For 9 point defects in crystals that contain sulfur, the gap between filled and empty levels and maximum atomic spin moment were calculated in VASP with HSE06, and the table collects the results. All structures had first been relaxed with PBEsol.

\begin{tabular}{lrrrr}
\hline
crystal & crystal structure & defect & gap between filled and empty levels (eV) & max. spin moment of an atom (μB) \\
\hline
MoTeS & – & 8.33\% P, sheet & 0.72 & 0.18 \\
MoSeS & – & Mo-on-Se antisite, sheet, cell of 36 atoms & 1.37 & 2.01 \\
Mg3Zn4SeS6 & Cm & Zn vacancy (site 1 of 4), cell of 27 atoms & 0.00 & 0.33 \\
Mg2SeS & R-3m & As-doped, cell of 32 atoms & 0.00 & 0.30 \\
La2SO2 & P-3m1 & 25\% As, +3\% biaxial strain in the (0001) plane & 0.70 & 0.35 \\
InS & – & In vacancy, sheet, cell of 35 atoms & 0.19 & 0.05 \\
Sn3Se5S & – & Bi-doped, sheet, cell of 27 atoms & 0.05 & 0.23 \\
CdS & wurtzite & 5.56\% Sb & 0.11 & 0.33 \\
Bi2S3 & – & 4.76\% P, sheet & 0.32 & 0.15 \\
\hline
\end{tabular}

The maximum atomic spin moment ranged from 0.05 μB for the In vacancy in InS to 2.01 μB for the Mo-on-Se antisite in MoSeS. We saw no clear link between the gap between filled and empty levels and the maximum atomic spin moment of these crystals.